This table covers 11 films that contain ruthenium. It shows the surface energy and mean nearest-neighbour distance of each. The values were computed with PBEsol, using Quantum ESPRESSO.

```
crystal        crystal structure    film  surface energy (J/m²)  mean nearest-neighbour distance (Å)
TiRuO4(100)                 Cmmm   6.4 Å                    0.9                                 1.87
NbRuO4(100)                 Cmmm   6.5 Å                    1.1                                 1.91
RuWO4(100)                  Cmmm   6.8 Å                    1.3                                 1.89
BaRu2As2(101)             I4/mmm  11.8 Å                    1.4                                 2.59
RuO2(100)                 rutile  11.2 Å                    1.7                                 1.92
LaRu2P2(101)              I4/mmm   3.8 Å                    1.8                                 2.41
ZnRu2Ge(110)              P4/mmm   6.3 Å                    1.9                                 2.53
TiAlNiRu(110)               P4mm   8.6 Å                    2.1                                 2.49
TiTaRu2(100)                Pmma   6.6 Å                    2.6                                 2.61
PtRu2(110)                  C2/m  10.4 Å                    3.2                                 2.56
RuRe(10-10)                 R-3m   4.7 Å                    3.2                                 2.44
```

Crystals with a larger mean nearest-neighbour distance mostly have a higher surface energy as well. This is a tendency, not a strict rule. BaRu2As2(101) and RuRe(10-10) go against this tendency. BaRu2As2(101) has the larger mean nearest-neighbour distance, 2.59 Å against 2.44 Å. Yet its surface energy is lower, 1.4 J/m² against 3.2 J/m².

Compare BaRu2As2(101) with TiTaRu2(100). Their mean nearest-neighbour distances are close, 2.59 Å and 2.61 Å. Their surface energies are not, 1.4 J/m² and 2.6 J/m². The mean nearest-neighbour distance ranges from 1.87 Å to 2.61 Å. The low end is TiRuO4(100). The high end is TiTaRu2(100).